Crystals of space group R3m that contain sulfur and their mean nearest-neighbour distance and band gap

For 8 crystals of space group R3m that contain sulfur, the mean nearest-neighbour distance and band gap were calculated with PBE using VASP 6.6.1 and are given below. The column of mean atomic mass is taken from the formulae and does not depend on the calculations.

```
crystal,mean nearest-neighbour distance (Å),mean atomic mass (u),band gap (eV)
Mg2Zn3S5,2.378,40.5,2.3
RbK3SeS4,2.782,45.6,1.3
Mg2Zn5Te6S,2.635,83.8,0.7
ScAuTeS,2.532,100.4,0.0
GaAuSeS,2.642,94.4,0.0
Mn2TeS,2.496,67.4,0.0
Hg4TeSeS2,2.653,134.1,0.0
Pt3Pb2TeS,2.563,165.6,0.0
```

With 2.782 Å, the mean nearest-neighbour distance of RbK3SeS4 is the largest in the table. That of Mg2Zn3S5, 2.378 Å, is the smallest. The mean atomic mass and the mean nearest-neighbour distance vary largely independently of each other in the table.